Calculated values: ionisation energy and minimum direct gap of films with (11-20) faces

Listed here are the ionisation energy and minimum direct gap of 9 films with (11-20) faces. Each value was computed with r2SCAN in GPAW 26.7.0.

\begin{tabular}{lrrrr}
\hline
crystal & crystal structure & film & ionisation energy (eV) & minimum direct gap (eV) \\
\hline
KClO3(11-20) & R3m & 8.6 Å & 6.75 & 5.799 \\
CdSe(11-20) & wurtzite & 4.3 Å & 6.16 & 2.521 \\
Zn2CdSeS2(11-20) & P3m1 & 7.9 Å & 6.13 & 2.346 \\
MgCdTe2(11-20) & R3m & 9.2 Å & 5.86 & 2.384 \\
B3AsP2(11-20) & P3m1 & 6.5 Å & 5.80 & 0.998 \\
ZnCdO2(11-20) & P3m1 & 8.4 Å & 5.79 & 1.048 \\
AlInAs2(11-20) & P3m1 & 8.3 Å & 5.53 & 1.861 \\
ZnPbS2(11-20) & R3m & 7.8 Å & 5.33 & 2.236 \\
AlTlAsP(11-20) & P3m1 & 12.3 Å & 5.01 & 0.827 \\
\hline
\end{tabular}

- At 5.799 eV, the minimum direct gap of KClO3(11-20) is the largest here. The minimum direct gap of AlTlAsP(11-20), 0.827 eV, is the smallest.
- In general, the larger the minimum direct gap, the higher the ionisation energy.
- An exception is ZnPbS2(11-20). It has a larger minimum direct gap than B3AsP2(11-20) (2.236 eV and 0.998 eV), yet a lower ionisation energy (5.33 eV and 5.80 eV).
- Crystals that contain arsenic, 3 of them, have a mean minimum direct gap of 1.229 eV. The remaining ones have a mean of 2.722 eV.